# Change in volume per atom and distance to the site's neighbours of point defects in crystals that contain titanium

The change in volume per atom and distance to the site's neighbours shown here for 14 point defects in crystals that contain titanium were not measured but calculated, with MACE-MPA-0 as implemented in MACE 0.3.16.

```
crystal    crystal structure                      defect  change in volume (%)  mean distance to neighbours (Å)
TiN                rock salt   P-doped, cell of 32 atoms                 3.087                            2.271
TiSi                    Pnma                    6.25% Hf                 1.228                            2.682
LaTiO3                  Pnma  Mn-doped, cell of 40 atoms                 1.006                            2.121
TiTaNbC3                P3m1  Sn-doped, cell of 24 atoms                 1.728                            2.274
Ti2C                I4_1/amd   N-doped, cell of 24 atoms                -0.414                            2.085
Ti2NbN3                P-3m1   S-doped, cell of 24 atoms                 4.453                            2.331
SrTiO3      cubic perovskite  Mg-doped, cell of 35 atoms                -1.047                            2.743
Zr2HfTiO8              I-42m  Cl-doped, cell of 24 atoms                 7.376                            2.557
TiNiSi4               P4/mmm  Pt-doped, cell of 24 atoms                 1.799                            2.472
BaSrTi2O6                 Cm  Zr-doped, cell of 30 atoms                 2.783                            2.105
TiSi2GeO8               Immm   P-doped, cell of 36 atoms                 4.831                            2.175
TiTa5C6                 Cmmm                    16.7% Ge                27.558                            2.886
Ba2TiSnO6               P4mm                     8.33% F                 2.876                            2.272
TiNb3N4                 Imm2                       25% C                 1.663                            2.222
```

The distance to the site's neighbours was largest for TiTa5C6 with 16.7% Ge, at 2.886 Å, and smallest for N-doped Ti2C, at 2.085 Å. The values in the table gave no indication that the change in volume per atom depended on the distance to the site's neighbours in a systematic way.